## Values of minimum direct gap and ionisation energy in films that contain tin

The table lists the minimum direct gap and ionisation energy of 12 films that contain tin, calculated with HSEsol in VASP. All structures had been relaxed with r2SCAN prior to the calculations reported here.

```
crystal            crystal structure             film  minimum direct gap (eV)  ionisation energy (eV)
KSnAs(10-10)                  P6_3mc            7.1 Å                      1.1                    3.36
ZnSnSb2(110)                   I-42d            6.7 Å                      0.7                    4.99
Si2Ge2SnC(11-20)                P3m1            7.6 Å                      0.5                    5.01
GeSn2Te2Se(11-20)               P3m1            8.5 Å                      1.3                    5.14
Si3Sn(11-20)                    P3m1  8.0 Å, H-capped                      2.5                    5.15
GeSnTeSe(11-20)                  R3m            8.4 Å                      1.3                    5.16
Si5Sn(11-20)                    P3m1  6.0 Å, H-capped                      2.1                    5.28
Si2GeSn(11-20)                  P3m1  6.2 Å, H-capped                      3.1                    5.50
BaAg2SnS4(010)                  I222            7.1 Å                      2.7                    6.44
Sn3N4(10-10)                  P6_3/m            7.6 Å                      0.9                    6.54
Sr2TiSnO6(100)                  I4/m           11.2 Å                      4.2                    7.44
HfSnO4(010)                     Pnc2            9.8 Å                      3.9                    8.81
```

Crystals with a larger minimum direct gap generally have a higher ionisation energy as well. One departure from the trend concerns Si3Sn(11-20) and Sn3N4(10-10). The minimum direct gap is 2.5 eV for Si3Sn(11-20) and 0.9 eV for Sn3N4(10-10), while the ionisation energy is 5.15 eV and 6.54 eV respectively, so the ionisation energy of Si3Sn(11-20) is lower. HfSnO4(010) shows the highest ionisation energy in the table (8.81 eV), while KSnAs(10-10) shows the lowest ionisation energy (3.36 eV).